**Shear modulus and minimum optical phonon frequency in crystals that contain bismuth**

For 6 crystals that contain bismuth, shear modulus and minimum optical phonon frequency were calculated with rev-vdW-DF2, using VASP. The results are collected below.

```
crystal   structure  shear modulus (GPa)  min. optical phonon at Γ (cm⁻¹)
Bi2O3         Fd-3m                18.55                               34
BiSbS3          R3m                23.02                               47
Ag2PbBiI       P3m1                 5.40                               21
BiSbSe3         R3m                22.86                               47
BiP5             Cm                23.43                               82
BiSbTe3         R3m                21.53                               43
```

Crystals with higher minimum optical phonon frequencies mostly have higher shear moduli as well. The minimum optical phonon frequency ranges from 21 cm⁻¹ for Ag2PbBiI to 82 cm⁻¹ for BiP5.